## Computed band gap, density and formation energy of crystals that contain copper

The table lists the band gap, density and formation energy of 9 crystals that contain copper, calculated with HSE06 in VASP.

| crystal | band gap (eV) | density (g/cm³) | formation energy (eV/atom) |
|---|---|---|---|
| Sr4Cu4Se2SOF4 (I4mm) | 1.981 | 5.4 | −2.1860 |
| CdCu2SnSe4 (I-4) | 0.741 | 5.6 | −0.4983 |
| In2CuAsSe2 (I-4m2) | 0.542 | 5.6 | −0.5145 |
| Cu2ZnSnSe4 (I-4) | 0.901 | 5.6 | −0.5332 |
| Mg2AlCuSe4 (I-42m) | 2.746 | 3.9 | −1.1080 |
| Sc4Cu3AgO8 (R-3m) | 3.591 | 4.8 | −2.5284 |
| NbCu3Se4 (I-42m) | 1.011 | 5.6 | −0.4961 |
| ZnCu2GeS4 (P1) | 1.633 | 4.3 | −0.5639 |
| In2Cu2TeS3 (C2) | 1.177 | 5.1 | −0.5475 |

Crystals with a larger band gap tend to have a lower formation energy. The trend does not hold for NbCu3Se4 and In2CuAsSe2. Although the band gap of NbCu3Se4 is larger (1.011 eV compared with 0.542 eV), its formation energy is higher, at −0.4961 eV/atom against −0.5145 eV/atom.